We calculate the band gap and refractive index of 7 crystals that contain silicon with PBEsol+D3(BJ), using Quantum ESPRESSO 7.5, and collect the results in the table below. We relax the crystal structures with PBEsol before these calculations. The column for mean atomic mass comes from the formula alone.

```
crystal,structure,mean atomic mass (u),band gap (eV),long-wavelength refractive index
Ge2SiN4,I-42d,33,2.60,2.3
Si3N4,P6_3/m,20,4.18,2.1
SiO2,rutile,20,5.35,1.9
SiO2,P3_221,20,5.73,1.6
SiO2,I4_1/amd,20,6.06,1.8
SiO2,fluorite,20,1.91,2.1
SiO2,P3_121,20,5.72,1.6
```

Crystals with a larger band gap mostly have a lower refractive index. One departure is seen for SiO2 (I4_1/amd), whose band gap of 6.06 eV is larger than the 5.72 eV of SiO2 (P3_121), while its refractive index of 1.8 is higher than the 1.6 of SiO2 (P3_121).